**Effective hole masses of crystals that contain germanium**

We calculate the effective hole masses of 9 crystals that contain germanium with LDA in GPAW, and the following table reports the results. The crystal structures used here come from an earlier relaxation with rev-vdW-DF2. The calculations do not produce the mean atomic mass. We obtain it from the formula.

```
crystal	structure	hole mass (mₑ)	mean atomic mass (u)
ScGeSb3Te7	P3m1	0.139	115
Ge3SnSe3S	Pm	0.305	76
Ge2SeS	Pmc2_1	0.433	64
GeSnS2	Pmn2_1	0.310	64
AlGe2BiS5	P3m1	0.811	60
Zn2GePbO4	P4mm	0.833	59
GeSnO2	Aem2	1.079	56
ZnGe2Sn3O6	P4mm	0.900	55
GeF2	P2_12_12_1	2.368	37
```

- The table shows a general tendency for the effective hole mass to drop as the mean atomic mass grows.
- One exception concerns GeSnO2 and ZnGe2Sn3O6: GeSnO2 has the higher mean atomic mass, 56 u compared with 55 u, but its effective hole mass, 1.079 mₑ, is larger than the 0.900 mₑ of ZnGe2Sn3O6.
- For the effective hole mass, GeF2 marks the upper end of the table at 2.368 mₑ, and ScGeSb3Te7 marks the lower end at 0.139 mₑ.